The table lists the net spin moment per atom, density of states near the Fermi level and degree of spin polarisation near the Fermi level of 12 crystals that contain nickel, calculated with revTPSS in VASP. Geometries come from a separate, earlier relaxation with PBEsol. The column of mean atomic mass is fixed by the composition and does not depend on the calculations.

```
crystal        structure  mean atomic mass (u)  net moment per atom (μB)  DOS within 0.2 eV of the Fermi level (states/eV per atom)  degree of spin polarisation (%)
CoNi           CsCl type                    59                      1.18                                                       1.53                            82.66
NiPd                R-3m                    83                      0.51                                                       1.30                            73.40
Co2Ni3Pd            P3m1                    67                      0.97                                                       1.16                            71.88
CoNi                R-3m                    59                      1.14                                                       1.05                            71.24
FeCoNi3Pd3         P-4m2                    76                      1.02                                                       0.96                            70.02
Fe3CoNi              R3m                    57                      1.96                                                       1.08                            46.47
LaNi5             P6/mmm                    72                      0.25                                                       0.85                            39.22
Ba2NiMoSe6         Fm-3m                    90                      0.18                                                       0.75                            20.91
VNi2Pd3SiGe2          Pm                    73                      0.18                                                       0.61                            19.36
Y2NiSnO6          P4/mmm                    45                      0.18                                                       0.12                             9.61
Fe3Ni         Cu3Au type                    57                      1.76                                                       1.26                             5.67
VNi2PtSi4             Pm                    59                      0.11                                                       0.48                             0.19
```

Ordered by net spin moment per atom, the crystals fall roughly into the same order of density of states near the Fermi level. Compared with NiPd, CoNi (R-3m) has a larger net spin moment per atom (1.14 μB against 0.51 μB) but a lower density of states near the Fermi level (1.05 states/eV per atom against 1.30 states/eV per atom), contrary to the trend. A mean net spin moment per atom of 1.58 μB is found for the 3 crystals that contain iron, compared with 0.52 μB for all others.